Calculated density, lattice parameter c and formation energy for crystals of space group P2_1/c

We calculated density, lattice parameter c and formation energy for 10 crystals of space group P2_1/c. The runs used vdW-DF-cx in SIESTA 5.4.2. Results are in the table.

```
crystal  density (g/cm³)   c (Å)  formation energy (eV/atom)
ZrO2                 5.8  5.2662                     -3.6803
CoAgSb4              7.9  6.3957                      0.0453
SrVAs2               4.5  7.6901                     -0.6125
ZrGeO4               6.1  5.0713                     -2.6776
CoAgAs4              7.2  5.9688                      0.0063
TiO2                 4.6  5.0017                     -3.3240
CoAgP4               5.3  5.6355                     -0.1438
CoAgBi4             10.8  6.5820                      0.1825
GeSnO4               6.9  4.9902                     -1.6907
Na2ZnO2              3.6  5.7606                     -1.5433
```

In most cases, a larger lattice parameter c goes with a higher formation energy. Compare ZrO2 and GeSnO4. Lattice parameter c: 5.2662 Å and 4.9902 Å. Formation energy: -3.6803 eV/atom and -1.6907 eV/atom. So ZrO2 has the larger lattice parameter c but the lower formation energy. TiO2 and GeSnO4 have nearly the same lattice parameter c (5.0017 Å and 4.9902 Å). Their formation energy differs clearly: -3.3240 eV/atom against -1.6907 eV/atom.